Listed in this table are 8 point defects in crystals that contain carbon, together with their defect formation energy, density of states near the Fermi level and maximum shift of a host atom. All values were calculated with r2SCAN using VASP.

| crystal | crystal structure | defect | defect formation energy (eV) | DOS within 0.4 eV of the Fermi level (states/eV per atom) | max. shift of a host atom (Å) |
|---|---|---|---|---|---|
| Ti8CN3 | P-4m2 | Ti vacancy (site 3 of 4), cell of 23 atoms | 4.63 | 0.6 | 0.2 |
| Zr3CN | R3c | N vacancy, cell of 29 atoms | 3.83 | 0.6 | 0.1 |
| HfTi2CN2 | P3m1 | C vacancy, cell of 23 atoms | 1.83 | 0.4 | 0.1 |
| HfTaC2 | R-3m | C vacancy (next to 6 Hf), cell of 31 atoms | 2.00 | 0.3 | 0.1 |
| Ge7C | P-43m | Ge vacancy (next to 1 C), cell of 31 atoms | 2.25 | 0.2 | 0.4 |
| Si3C | P-4m2 | Si vacancy (next to 2 C), cell of 31 atoms | 1.37 | 0.2 | 0.5 |
| Zr2Hf2C3N | R-3m | O interstitial, cell of 33 atoms | 0.90 | 0.2 | 0.2 |
| Ge5C | P3m1 | H interstitial, cell of 25 atoms | -0.35 | 0.1 | 0.8 |

Averaged over the 4 crystals that contain nitrogen, the density of states near the Fermi level amounts to 0.5 states/eV per atom. For the others, the average is 0.2 states/eV per atom. Taken as a whole, the table shows a higher defect formation energy for crystals whose density of states near the Fermi level is higher. An exception is found in the C vacancy in HfTi2CN2 and the Ge vacancy in Ge7C. The density of states near the Fermi level of the C vacancy in HfTi2CN2 is higher (0.4 states/eV per atom against 0.2 states/eV per atom), but its defect formation energy, at 1.83 eV, is lower than that of the Ge vacancy in Ge7C, at 2.25 eV. Each defect is taken to be neutral. In computing its energy, atoms are exchanged with the pure elements.